Mean nearest-neighbour distance, density and formation energy in crystals that contain bismuth

Using VASP 6.6.1 and the r2SCAN method, we computed the mean nearest-neighbour distance, density and formation energy for 9 crystals that contain bismuth, and the table gathers them in one place.

```
crystal,structure,mean nearest-neighbour distance (Å),density (g/cm³),formation energy (eV/atom)
ScSn2BiO6,Amm2,2.074,6.54,-1.712
AgBiO3,R-3,2.167,8.24,-0.690
Bi2O3,P4_2/mcm,2.346,9.18,-1.149
AgHgBiS3,Cc,2.478,7.09,-0.268
Tl2SnBiAsS6,P3,2.555,5.58,-0.409
Ca8BiSb3O2,Amm2,2.697,4.24,-1.830
Nb12BiSb3,Fm-3,2.716,9.44,-0.284
NiCu2Ag3Bi2,R3m,2.739,10.70,0.253
BiSb6As,R3m,2.845,6.74,0.017
```

The largest mean nearest-neighbour distance belongs to BiSb6As (2.845 Å), while ScSn2BiO6 has the smallest (2.074 Å). As a rule of thumb, the mean nearest-neighbour distance follows the formation energy here. A crystal whose formation energy is higher mostly has a mean nearest-neighbour distance that is larger. The tendency does not hold everywhere. Compared with Ca8BiSb3O2, AgBiO3 has a higher formation energy (-0.690 eV/atom against -1.830 eV/atom) but a smaller mean nearest-neighbour distance (2.167 Å against 2.697 Å).